Each row of the table corresponds to one of 10 crystals that contain aluminium and gives its mean nearest-neighbour distance and density. The values were calculated with LDA using VASP.

```
crystal      structure  mean nearest-neighbour distance (Å)  density (g/cm³)
Zn5Al3            F222                                2.700            5.805
AlGaAg2Te4        P3m1                                2.613            5.776
AlW3             Pm-3n                                2.532           16.139
AlInP2             R3m                                2.394            3.779
Al4CoNi3Si4     P2_1/m                                2.309            4.677
TiAlWC           P-3m1                                2.255            8.628
Ti2AlN        P6_3/mmc                                2.235            4.498
AlCu2BSe4          I-4                                2.182            5.410
AlB3P4           P-43m                                2.040            2.823
AlBPN             P3m1                                2.018            2.699
```

A larger mean nearest-neighbour distance mostly goes together with a higher density in this set, with some exceptions. An example that runs the other way is AlInP2, whose mean nearest-neighbour distance of 2.394 Å is larger than the 2.182 Å of AlCu2BSe4, while its density, 3.779 g/cm³, is lower than the 5.410 g/cm³ found for AlCu2BSe4. The mean nearest-neighbour distance is largest for Zn5Al3, with 2.700 Å, and smallest for AlBPN, with 2.018 Å.

Calculations of this kind do not show whether all of these crystals can actually be made, and some of them exist only on paper.